## Calculated distance to the site's neighbours and change in volume per atom of phosphorus-doped crystals that contain carbon

The following table gives the calculated distance to the site's neighbours and change in volume per atom for each of 11 phosphorus-doped crystals that contain carbon. All values were obtained with PET-OMat-S in UPET.

\begin{tabular}{lrrrr}
\hline
crystal & crystal structure & defect & mean distance to neighbours (Å) & change in volume (\%) \\
\hline
Li3LaSeC & P3m1 & P-doped, cell of 24 atoms & 2.5598 & -1.007 \\
SiSnC2 & P3m1 & P-doped, cell of 32 atoms & 1.9289 & -0.633 \\
TaSi4C5 & P3m1 & P-doped, cell of 40 atoms & 1.8401 & -0.613 \\
HfC & I4/mmm & P-doped, −0.8\% biaxial strain in the (001) plane, cell of 32 atoms & 2.4379 & 1.283 \\
CaC2 & C2/c & P-doped, cell of 24 atoms & 1.6138 & 1.837 \\
HfTiSiC & Pmc2\_1 & P-doped, cell of 32 atoms & 2.3138 & 2.223 \\
WSiC2 & P6\_3mc & P-doped, cell of 32 atoms & 2.3526 & 2.781 \\
Si5PbC6 & P3m1 & P-doped, cell of 36 atoms & 2.2201 & 3.054 \\
Sc2Nb2BC & Cm & P-doped, cell of 24 atoms & 2.4811 & 3.057 \\
TiNbC2 & R-3m & P-doped, cell of 28 atoms & 2.3854 & 3.375 \\
Hf2Mo2CN & Cmmm & P-doped, cell of 24 atoms & 2.3788 & 4.474 \\
\hline
\end{tabular}

For these crystals, knowing the change in volume per atom tells us little about the distance to the site's neighbours. Of the crystals in the table, P-doped Hf2Mo2CN has the largest change in volume per atom, at 4.474 %, and P-doped Li3LaSeC the smallest, at -1.007 %.